The following minimum direct gap, formation energy, lattice parameter c and volume per atom values were obtained from GPAW calculations with PBE. The set comprised 6 crystals of space group Pnnm.

```
crystal,minimum direct gap (eV),formation energy (eV/atom),c (Å),volume per atom (Å³)
RuAs2,0.77,-0.378,3.009,17.17
InS,1.71,-0.526,3.991,25.76
FeSe2,0.86,-0.357,3.605,16.72
KNa2AuO2,2.06,-1.077,3.958,18.91
PtO2,0.81,-0.473,3.175,11.03
RuSe2,1.10,-0.409,3.788,18.67
```

The formation energy was highest for FeSe2 (−0.357 eV/atom) and lowest for KNa2AuO2 (−1.077 eV/atom). Crystals with a higher formation energy generally had a smaller minimum direct gap. The trend did not hold for FeSe2 compared with RuAs2. Although FeSe2 had the higher formation energy (−0.357 eV/atom versus −0.378 eV/atom), its minimum direct gap (0.86 eV) was larger than that of RuAs2 (0.77 eV).